For 7 crystals that contain germanium, this entry gives effective electron mass, effective hole mass and volume per atom as obtained from RPBE calculations in SIESTA. Unlike the other columns, the mean atomic mass requires no calculation beyond the formula.

| crystal | structure | electron mass (mₑ) | mean atomic mass (u) | hole mass (mₑ) | volume per atom (Å³) |
|---|---|---|---|---|---|
| Li2ZnGe2O6 | P2 | 0.41 | 29.1 | 4.38 | 15.279 |
| Si6GeSnO16 | C2 | 1.18 | 25.7 | 3.28 | 15.231 |
| SiGeO4 | P2_1 | 0.67 | 27.5 | 2.86 | 15.103 |
| SiGeO4 | C222_1 | 0.62 | 27.5 | 2.75 | 15.001 |
| Si2GeSnO8 | Pmmm | 0.26 | 31.3 | 1.68 | 10.019 |
| HfSi2GeO8 | Immm | 0.32 | 36.3 | 1.63 | 9.949 |
| GeO2 | rutile | 0.16 | 34.9 | 1.39 | 10.247 |

Crystals with a larger effective hole mass tend to have a larger volume per atom as well. Against the trend, Si2GeSnO8 combines a larger effective hole mass than GeO2 (1.68 mₑ versus 1.39 mₑ) with a smaller volume per atom (10.019 Å³ versus 10.247 Å³). In this set the volume per atom is largest for Li2ZnGe2O6 (15.279 Å³) and smallest for HfSi2GeO8 (9.949 Å³).